Crystals of space group P2_1/m: longitudinal speed of sound and maximum zone-centre phonon frequency without LO shift

The following table gives calculated values for the longitudinal speed of sound and maximum zone-centre phonon frequency without LO shift of 9 crystals of space group P2_1/m. All values come from PET-OMat-S calculations performed in UPET.

```json
[
  {"crystal": "NaGeI3", "longitudinal speed of sound (km/s)": 1.35, "max. phonon at Γ, no LO shift (cm⁻¹)": 170},
  {"crystal": "TlGeI3", "longitudinal speed of sound (km/s)": 1.52, "max. phonon at Γ, no LO shift (cm⁻¹)": 138},
  {"crystal": "HfNiSiGe", "longitudinal speed of sound (km/s)": 4.53, "max. phonon at Γ, no LO shift (cm⁻¹)": 344},
  {"crystal": "NiIrGe2", "longitudinal speed of sound (km/s)": 4.59, "max. phonon at Γ, no LO shift (cm⁻¹)": 262},
  {"crystal": "ZrHfNiP", "longitudinal speed of sound (km/s)": 5.49, "max. phonon at Γ, no LO shift (cm⁻¹)": 348},
  {"crystal": "Co2NiPd", "longitudinal speed of sound (km/s)": 5.50, "max. phonon at Γ, no LO shift (cm⁻¹)": 277},
  {"crystal": "TiPdSi2", "longitudinal speed of sound (km/s)": 5.79, "max. phonon at Γ, no LO shift (cm⁻¹)": 457},
  {"crystal": "Si2PbN4", "longitudinal speed of sound (km/s)": 6.43, "max. phonon at Γ, no LO shift (cm⁻¹)": 981},
  {"crystal": "ScVB2", "longitudinal speed of sound (km/s)": 8.89, "max. phonon at Γ, no LO shift (cm⁻¹)": 791}
]
```

Of all the entries, ScVB2 shows the highest longitudinal speed of sound (8.89 km/s) and NaGeI3 the lowest (1.35 km/s). A higher longitudinal speed of sound is usually accompanied by a higher maximum zone-centre phonon frequency without LO shift in this table. Not every pair follows the trend. TlGeI3, whose longitudinal speed of sound is higher than that of NaGeI3 (1.52 km/s versus 1.35 km/s), has a maximum zone-centre phonon frequency without LO shift of 138 cm⁻¹, which is lower than the 170 cm⁻¹ found for NaGeI3.